**The formation energy, volume per atom and density of crystals of three elements from calculation**

Listed in the table are the formation energy, volume per atom and density of 9 crystals of three elements, computed with PET-OMat-S using the UPET code. The mean atomic mass in the table is not a calculated result. It follows directly from the chemical formula.

| crystal | formation energy (eV/atom) | volume per atom (Å³) | mean atomic mass (u) | density (g/cm³) |
|---|---|---|---|---|
| Al5Ga3N8 (Cm) | -1.106 | 11.04 | 28.51 | 4.29 |
| Ga2FeSe4 (P-42m) | -0.440 | 24.74 | 73.03 | 4.90 |
| NaBiS2 (R-3m) | -0.749 | 24.41 | 74.02 | 5.04 |
| MgSnSe2 (R-3m) | -0.793 | 24.59 | 75.24 | 5.08 |
| AgPSe (Pnma) | -0.060 | 23.41 | 72.61 | 5.15 |
| Al2CoCu (I4/mmm) | -0.388 | 12.39 | 44.11 | 5.91 |
| Al5Co2Ni3 (Cmmm) | -0.628 | 11.87 | 42.89 | 6.00 |
| CuAg2Sn (Pmn2_1) | 0.038 | 17.83 | 99.50 | 9.27 |
| Ni4Pd3Si (Pm) | -0.163 | 12.63 | 72.76 | 9.57 |

If you sort the table by formation energy, you will find that a higher formation energy generally means a higher density. Not every pair follows this pattern. Compare Ga2FeSe4 and MgSnSe2: Ga2FeSe4 has the higher formation energy, -0.440 eV/atom to -0.793 eV/atom, and still its density, 4.90 g/cm³, is lower than the 5.08 g/cm³ of MgSnSe2. The density is highest for Ni4Pd3Si (9.57 g/cm³) and lowest for Al5Ga3N8 (4.29 g/cm³).